**Crystals of space group I-4m2: mean nearest-neighbour distance, formation energy and net spin moment per atom**

Values for mean nearest-neighbour distance, formation energy and net spin moment per atom of 10 crystals of space group I-4m2 come from PBEsol calculations run in VASP 6.6.1.

| crystal | mean nearest-neighbour distance (Å) | formation energy (eV/atom) | net moment per atom (μB) |
|---|---|---|---|
| EuNiAgP2 | 2.4883 | -0.680 | 1.346 |
| ZrVCoSi2 | 2.4410 | -0.617 | 0.366 |
| Li2FeNiO4 | 1.9148 | -1.503 | 0.422 |
| V2GeTe4 | 2.7243 | -0.045 | 0.572 |
| Mn2HgTe3 | 2.7130 | 0.037 | 1.636 |
| ZrTi2NbO8 | 1.8510 | -2.973 | 0.061 |
| LaMnCoSi2 | 2.4578 | -0.671 | 0.104 |
| TbCoAgB2 | 2.1641 | -0.121 | 1.230 |
| Na2MnCoO4 | 1.9355 | -1.366 | 0.511 |
| CoNi2Cu | 2.4486 | 0.074 | 0.688 |

Where the formation energy is higher, the mean nearest-neighbour distance is mostly larger as well. One exception is TbCoAgB2. Its formation energy is higher than that of EuNiAgP2 (-0.121 eV/atom vs -0.680 eV/atom), but its mean nearest-neighbour distance is smaller (2.1641 Å vs 2.4883 Å). Another exception is CoNi2Cu against V2GeTe4. The formation energy of CoNi2Cu is higher, 0.074 eV/atom against -0.045 eV/atom, but its mean nearest-neighbour distance of 2.4486 Å is smaller than the 2.7243 Å of V2GeTe4. The largest mean nearest-neighbour distance belongs to V2GeTe4 (2.7243 Å) and the smallest to ZrTi2NbO8 (1.8510 Å).